Table of volume per atom, density and band gap for crystals that contain silicon

Listed here are 9 crystals that contain silicon together with their volume per atom, density and band gap, as calculated in the unnamed plane-wave code at the PBEsol level. The mean atomic mass given for each crystal follows from its formula alone.

| crystal | mean atomic mass (u) | volume per atom (Å³) | density (g/cm³) | band gap (eV) |
|---|---|---|---|---|
| SiC (Pm-3n) | 20 | 12.63 | 2.6 | 1.75 |
| SiC (P6_422) | 20 | 9.54 | 3.5 | 0.77 |
| NiSi (R3) | 43 | 11.15 | 6.5 | 0.00 |
| HfSi3 (Cu3Au type) | 66 | 15.18 | 7.2 | 0.00 |
| SiC (Pnma) | 20 | 11.79 | 2.8 | 2.49 |
| VSi2 (P6_422) | 36 | 12.44 | 4.8 | 0.00 |
| SiO2 (I4/mmm) | 20 | 17.61 | 1.9 | 5.48 |
| Ta3Si (P4_2/n) | 143 | 16.53 | 14.3 | 0.00 |
| SiO2 (P4_12_12) | 20 | 14.78 | 2.2 | 5.57 |

Crystals with a higher density generally have a smaller band gap, though not without exception. Compare SiC (Pnma) and SiC (Pm-3n): the density is higher for SiC (Pnma) (2.8 g/cm³ as opposed to 2.6 g/cm³), yet the band gap of SiC (Pnma) is larger, at 2.49 eV against 1.75 eV.

Band gaps calculated with PBEsol are usually smaller than measured ones.